Density, mean nearest-neighbour distance and band gap computed for crystals that contain lead

For 8 crystals that contain lead, the table gives the density, mean nearest-neighbour distance and band gap as calculated in Quantum ESPRESSO at the PBE level.

| crystal | structure | density (g/cm³) | mean nearest-neighbour distance (Å) | band gap (eV) |
|---|---|---|---|---|
| SnPb | R-3m | 8.98 | 3.47 | 0.000 |
| GaPb3 | P6_3/mmc | 9.83 | 3.39 | 0.000 |
| CsPbI2Cl | P4/mmm | 4.42 | 3.29 | 1.550 |
| SnPbSe2 | R-3m | 6.96 | 3.05 | 0.000 |
| PbClF | half-Heusler | 6.01 | 2.86 | 3.810 |
| CdPbS2 | Cm | 6.70 | 2.81 | 0.990 |
| Co4GePb | P-6m2 | 10.63 | 2.42 | 0.000 |
| KPbCO3F | P-6m2 | 4.45 | 1.86 | 3.205 |

Crystals with a higher density mostly have a smaller band gap. PbClF and CsPbI2Cl run counter to this tendency. The density of PbClF (6.01 g/cm³) exceeds that of CsPbI2Cl (4.42 g/cm³), whereas the band gap of PbClF (3.810 eV) is larger than that of CsPbI2Cl (1.550 eV). Similar densities do not guarantee similar band gaps: CsPbI2Cl has 4.42 g/cm³ and 1.550 eV, KPbCO3F has 4.45 g/cm³ and 3.205 eV. The calculated densities are probably slightly too low, because PBE usually gives slightly larger volumes than measured.